### Formation energy, elastic constant C13, Young's modulus and elastic constant C12 across a set of crystals that contain hydrogen

We calculated the formation energy, elastic constant C13, Young's modulus and elastic constant C12 of 15 crystals that contain hydrogen with PET-MAD-S 1.6, running the calculations in UPET. The table gathers the results.

```
crystal	structure	formation energy (eV/atom)	C13 (GPa)	Young's modulus (GPa)	C12 (GPa)
Li2AgHF2	P-3m1	-1.59	25	54.48	32.5
CuH2	rutile	0.28	89	84.67	53.4
Sr2BiH	P4/mmm	-0.90	12	59.12	20.4
ScH2F	P4/mmm	-1.53	7	70.66	4.0
BaPH	R3m	-0.91	23	54.18	22.9
Na2HCl	R-3m	-1.15	11	34.40	16.4
Na4LiH5	I4/mmm	-0.27	8	51.18	3.7
ScZn2Te3H	P-6m2	-0.55	40	61.78	49.1
Cs3HBr2	P-6m2	-1.46	7	11.05	7.5
PdSnH6	R-3	0.22	25	42.25	3.1
Cs2HF	R-3m	-1.56	12	22.22	7.9
LiGaPdH6	P-31c	0.06	33	74.33	53.3
YH2F	P4/mmm	-1.65	6	55.47	8.5
GaIn2H9	P-3m1	0.29	41	74.90	28.9
HfTiH4	R-3m	-0.51	93	76.25	110.6
```

Of all the crystals listed, GaIn2H9 has the highest formation energy and YH2F the lowest formation energy, with 0.29 eV/atom and -1.65 eV/atom. Sort the rows by formation energy and the elastic constant C13 mostly climbs along with it, so a higher formation energy usually means a higher elastic constant C13. Not every pair follows this rule. Na4LiH5 has a higher formation energy than Li2AgHF2 (-0.27 eV/atom against -1.59 eV/atom), yet its elastic constant C13 is lower: 8 GPa against 25 GPa. The 4 crystals that contain fluorine have a mean formation energy of -1.58 eV/atom. For the others the mean is -0.45 eV/atom.